## Table of density and mean nearest-neighbour distance for crystals that contain antimony

The table covers 18 crystals that contain antimony. Its columns give the density and mean nearest-neighbour distance. Every value comes from a calculation with PET-OMat-S in UPET.

| crystal | density (g/cm³) | mean nearest-neighbour distance (Å) |
|---|---|---|
| Ta3SbO10 (Pmm2) | 7.635 | 1.94 |
| Cu5AgSb2 (Amm2) | 8.650 | 2.62 |
| Mn2SbAsO6 (R3m) | 4.882 | 1.94 |
| Al3GaIn2Sb6 (Cm) | 4.778 | 2.72 |
| In4Sb2PN (Pmm2) | 5.590 | 2.57 |
| Al3In2Sb5 (R3m) | 4.676 | 2.73 |
| Na3SbO4 (P-43n) | 3.358 | 2.09 |
| AlNi2Sb (Pmn2_1) | 7.457 | 2.48 |
| LiTl2SbI6 (Fm-3m) | 5.168 | 3.19 |
| Bi3Sb (Pm) | 8.734 | 3.05 |
| Al4Sb3P (Amm2) | 3.783 | 2.55 |
| AlGa3Sb3N (Pmm2) | 5.347 | 2.44 |
| AlSb (Pmmn) | 5.244 | 2.86 |
| SrBiSbO6 (P312) | 5.965 | 2.10 |
| In4BiSb3 (Cm) | 5.732 | 2.88 |
| InB6Sb7 (R3m) | 5.952 | 2.34 |
| AlGa3SbAs3 (Pm) | 4.779 | 2.51 |
| In4Sb3As (R3m) | 5.365 | 2.80 |

The density is highest for Bi3Sb and lowest for Na3SbO4. The values are 8.734 g/cm³ and 3.358 g/cm³. Knowing the mean nearest-neighbour distance of a crystal in this table says little about its density. Compare Na3SbO4 and SrBiSbO6. Their mean nearest-neighbour distance is close, at 2.09 Å and 2.10 Å. Their density is far apart, at 3.358 g/cm³ and 5.965 g/cm³.